Calculated values of lattice parameter a, shear modulus, density and elastic constant C44 for 10 crystals of space group R3m that contain sulfur follow. Method: PET-MAD-S 1.6+D3(BJ). Program: UPET 0.3.1.

```
crystal       a (Å)  shear modulus (GPa)  density (g/cm³)  C44 (GPa)
Hg7Se3S4     4.2469                 12.2              7.7         10
Mo2TeSe2S    3.3229                 27.4              6.7          9
Cd3Hg2Se2S3  4.2208                 13.0              6.2         12
Zn4HgSe2S3   3.9321                 26.5              5.5         22
GaCuTeS      3.9761                 27.9              5.4         20
GaAgTeS      4.2033                 13.1              5.4          8
MoS2         3.1737                 40.7              5.0         16
MgZn4Se2S3   3.9026                 28.5              4.2         24
NaGaTeS      4.2401                  6.2              3.6          2
Mg5Se2S3     4.0656                 18.5              2.6         16
```

MgZn4Se2S3 has the highest elastic constant C44 in the table (24 GPa), and NaGaTeS has the lowest elastic constant C44 (2 GPa). Where the elastic constant C44 is higher, the shear modulus is usually higher too.

One case against the trend: for Zn4HgSe2S3 the elastic constant C44 is 22 GPa and the shear modulus is 26.5 GPa, for MoS2 the elastic constant C44 is 16 GPa and the shear modulus is 40.7 GPa. The higher elastic constant C44 here comes with the lower shear modulus. Likewise, Hg7Se3S4 has a higher elastic constant C44 than GaAgTeS (10 GPa, 8 GPa), and still its shear modulus of 12.2 GPa is lower than the 13.1 GPa found for GaAgTeS. Averaged over the 4 crystals that contain tellurium, the elastic constant C44 is 10 GPa. Averaged over the others, it is 17 GPa.